### Lattice parameter a and band gap of crystals with the wurtzite structure

The table lists the lattice parameter a and band gap of 7 crystals with the wurtzite structure, all calculated with vdW-DF-cx in VASP.

| crystal | a (Å) | band gap (eV) |
|---|---|---|
| BN | 2.55 | 5.10 |
| AlSb | 4.36 | 1.02 |
| AlP | 3.87 | 1.92 |
| WN | 2.88 | 0.00 |
| HfN | 3.46 | 0.00 |
| AlAs | 4.02 | 1.66 |
| InN | 3.55 | 0.00 |

Here only one element changes, down a group, and the band gap falls every time: AlP 1.92 eV, AlAs 1.66 eV, AlSb 1.02 eV. In this table, band gap and lattice parameter a show no clear relation.